**Films with (010) faces that contain sulfur: band gap, electron affinity and ionisation energy**

This table holds calculated band gap, electron affinity and ionisation energy for 12 films with (010) faces that contain sulfur. The method is HSE06@PBE, the program GPAW. Relaxation of the structures was done separately, with PBEsol.

| crystal | crystal structure | film | band gap (eV) | electron affinity (eV) | ionisation energy (eV) |
|---|---|---|---|---|---|
| Pb5SeS4(010) | Immm | 8.9 Å | 1.329 | 3.342 | 4.7 |
| GeSnS2(010) | Cm | 7.8 Å | 1.360 | 3.639 | 5.0 |
| Ga4Se5S(010) | – | 12 Å, S at the surface | 2.177 | 3.816 | 6.0 |
| BaS2(010) | C2/c | 7.0 Å | 2.229 | 1.800 | 4.0 |
| Li3AuS2(010) | Ibam | 11.2 Å | 2.807 | 1.816 | 4.6 |
| Al3GaS6(010) | Cm | 5.4 Å | 2.866 | 3.766 | 6.6 |
| NaLiS2(010) | C2/m | 4.6 Å | 2.974 | 2.920 | 5.9 |
| Zn3SeS2(010) | Imm2 | 11.6 Å | 3.096 | 3.408 | 6.5 |
| Mg3Se2S(010) | Cmc2_1 | 10.8 Å | 3.728 | 3.158 | 6.9 |
| LiGaS2(010) | Pna2_1 | 7.9 Å | 4.030 | 3.093 | 7.1 |
| PbSO3(010) | P2_1/m | 5.3 Å | 4.392 | 2.561 | 7.0 |
| CaCdS2O8(010) | Amm2 | 3.5 Å | 5.088 | 3.531 | 8.6 |

In most cases, the crystals with the higher ionisation energy also have the larger band gap. Compare Pb5SeS4(010) with BaS2(010): ionisation energy 4.7 eV against 4.0 eV, band gap 1.329 eV against 2.229 eV. The ionisation energy of Pb5SeS4(010) is higher, and still its band gap is smaller. GeSnS2(010) is a further exception: its ionisation energy is higher than that of Li3AuS2(010) (5.0 eV against 4.6 eV), yet its band gap is smaller (1.360 eV against 2.807 eV). The band gap ranges from 1.329 eV for Pb5SeS4(010) to 5.088 eV for CaCdS2O8(010).